For 6 point defects in crystals that contain zinc, the maximum atomic spin moment and maximum gap near the Fermi level were computed at the PBEsol level with CP2K 2026.2. The values are given in the table. The geometries were taken from an earlier relaxation with r2SCAN.

| crystal | crystal structure | defect | max. spin moment of an atom (μB) | max. gap near the Fermi level (eV) |
|---|---|---|---|---|
| ZnTe | wurtzite | Cr-doped, cell of 36 atoms | 4.240 | 0.533 |
| ZnS | R3m | 5% Sb | 0.679 | 1.251 |
| InGaZnO4 | R3m | Na-doped, cell of 49 atoms | 0.182 | 1.362 |
| ZnSiO3 | Imm2 | 5.56% N | 0.751 | 1.551 |
| ZnMoO4 | – | B-doped, sheet, cell of 36 atoms | 0.634 | 2.526 |
| MgZnSiO4 | Imma | Zn vacancy, cell of 27 atoms | 0.000 | 3.078 |

- The extremes of the maximum gap near the Fermi level were 3.078 eV for the Zn vacancy in MgZnSiO4 and 0.533 eV for Cr-doped ZnTe.
- The maximum atomic spin moment tended to fall as the maximum gap near the Fermi level rose.
- The tendency did not hold for ZnSiO3 with 5.56% N compared with ZnS with 5% Sb: with a larger maximum gap near the Fermi level (1.551 eV against 1.251 eV), ZnSiO3 with 5.56% N had a larger maximum atomic spin moment, 0.751 μB against 0.679 μB.